**Effective hole mass and band gap of crystals of space group Cm**

For 15 crystals of space group Cm I computed the effective hole mass and band gap using mBJ as implemented in VASP. The values are collected below. The geometries come from an earlier relaxation with PBEsol. The column with mean atomic mass is taken from the formula, not from any calculation. These results say nothing about whether each crystal can actually be made, and some exist only on paper.

```json
[
  {"crystal": "AlGa3In2P6", "hole mass (mₑ)": 0.4, "mean atomic mass (u)": 54.3, "band gap (eV)": 2.1},
  {"crystal": "MgZn3Hg2Te6", "hole mass (mₑ)": 0.3, "mean atomic mass (u)": 115.6, "band gap (eV)": 1.3},
  {"crystal": "AlGa3In2Sb6", "hole mass (mₑ)": 0.1, "mean atomic mass (u)": 99.7, "band gap (eV)": 0.6},
  {"crystal": "MgZn3Hg2Se6", "hole mass (mₑ)": 0.5, "mean atomic mass (u)": 91.3, "band gap (eV)": 1.5},
  {"crystal": "AlIn2Sb3", "hole mass (mₑ)": 0.2, "mean atomic mass (u)": 103.7, "band gap (eV)": 0.9},
  {"crystal": "ScAl2InO6", "hole mass (mₑ)": 4.3, "mean atomic mass (u)": 31.0, "band gap (eV)": 5.3},
  {"crystal": "Cd3Hg3SeS5", "hole mass (mₑ)": 0.4, "mean atomic mass (u)": 98.2, "band gap (eV)": 1.2},
  {"crystal": "ScAlGaInO6", "hole mass (mₑ)": 3.6, "mean atomic mass (u)": 35.2, "band gap (eV)": 4.9},
  {"crystal": "ScIn5N6", "hole mass (mₑ)": 0.5, "mean atomic mass (u)": 58.6, "band gap (eV)": 1.5},
  {"crystal": "AlIn2N3", "hole mass (mₑ)": 0.5, "mean atomic mass (u)": 49.8, "band gap (eV)": 1.6},
  {"crystal": "Al2GaB3N6", "hole mass (mₑ)": 0.7, "mean atomic mass (u)": 20.0, "band gap (eV)": 4.4},
  {"crystal": "YSc5GaN7", "hole mass (mₑ)": 0.5, "mean atomic mass (u)": 34.4, "band gap (eV)": 1.3},
  {"crystal": "Mg2Al3GaO8", "hole mass (mₑ)": 1.8, "mean atomic mass (u)": 23.4, "band gap (eV)": 5.5},
  {"crystal": "Pt4Se3S5", "hole mass (mₑ)": 0.9, "mean atomic mass (u)": 98.1, "band gap (eV)": 1.4},
  {"crystal": "AlIn2P3", "hole mass (mₑ)": 0.4, "mean atomic mass (u)": 58.3, "band gap (eV)": 2.3}
]
```

The largest band gap here belongs to Mg2Al3GaO8, at 5.5 eV. At the other end is AlGa3In2Sb6, with 0.6 eV. On the whole, the band gap is smaller where the mean atomic mass is higher.

Compare AlIn2P3 with YSc5GaN7: the first has the higher mean atomic mass (58.3 u against 34.4 u) and still the larger band gap (2.3 eV against 1.3 eV). The 3 crystals that contain oxygen have a mean band gap of 5.2 eV, the others one of 1.7 eV.